Each of the 7 films that contain oxygen in the table was calculated with PBEsol using the unnamed plane-wave code, and the columns give their mean nearest-neighbour distance, surface energy, electron affinity and minimum direct gap.

| crystal | crystal structure | film | mean nearest-neighbour distance (Å) | surface energy (J/m²) | electron affinity (eV) | minimum direct gap (eV) |
|---|---|---|---|---|---|---|
| Sr2GaSbO6(100) | I4/m | 11.0 Å | 2.03 | 1.24 | 5.0 | 1.083 |
| InAgO2(11-20) | R-3m | 8.2 Å | 2.06 | 0.96 | 4.6 | 0.470 |
| GeO2(0001) | P3_221 | 19.0 Å | 1.75 | 0.60 | 5.0 | 3.507 |
| Li2O(311) | antifluorite | 9.7 Å | 1.85 | 1.56 | 1.5 | 2.873 |
| BaSrZn2S2O2(010) | Amm2 | 5.8 Å | 2.18 | 0.81 | 2.8 | 1.990 |
| La2O3(11-20) | P-3m1 | 7.8 Å | 2.29 | 1.07 | 1.2 | 2.887 |
| ScIn2Cu3O6(010) | C2/m | 9.8 Å | 1.88 | 0.95 | 3.8 | 0.703 |

No clear trend links the electron affinity to the minimum direct gap among the entries listed. The largest minimum direct gap in the table belongs to GeO2(0001) (3.507 eV), the smallest to InAgO2(11-20) (0.470 eV).